This table holds calculated minimum direct gap and minimum optical phonon frequency for 9 crystals of space group R-3, obtained with PBEsol in VASP. Unlike the other columns, the mean atomic mass was fixed by the formula alone.

| crystal | mean atomic mass (u) | minimum direct gap (eV) | min. optical phonon at Γ (cm⁻¹) |
|---|---|---|---|
| La2MgHfO6 | 57.7 | 4.54 | -62 |
| SrSnO3 | 50.9 | 3.20 | 131 |
| BaTiO3 | 46.6 | 3.59 | 110 |
| RbBrF6 | 34.9 | 4.03 | 46 |
| MgHfB2O6 | 32.0 | 5.07 | 164 |
| Sc2O3 | 27.6 | 4.11 | 192 |
| LiAsO3 | 26.0 | 3.86 | 200 |
| MgZrB2O6 | 23.3 | 4.38 | 166 |
| MgTiB2O6 | 19.0 | 2.96 | 234 |

The minimum optical phonon frequency ranged from -62 cm⁻¹ for La2MgHfO6 to 234 cm⁻¹ for MgTiB2O6. As a tendency, crystals with a higher minimum optical phonon frequency showed a lower mean atomic mass.

A counterexample was SrSnO3 compared with RbBrF6. Its minimum optical phonon frequency of 131 cm⁻¹ exceeded the 46 cm⁻¹ of RbBrF6, but its mean atomic mass of 50.9 u was higher than the 34.9 u of RbBrF6. The mean minimum optical phonon frequency was 188 cm⁻¹ for the 3 crystals that contain boron, against 103 cm⁻¹ for the rest. Any negative value in the table of phonon frequencies represented an imaginary frequency and showed that the structure was unstable in this form.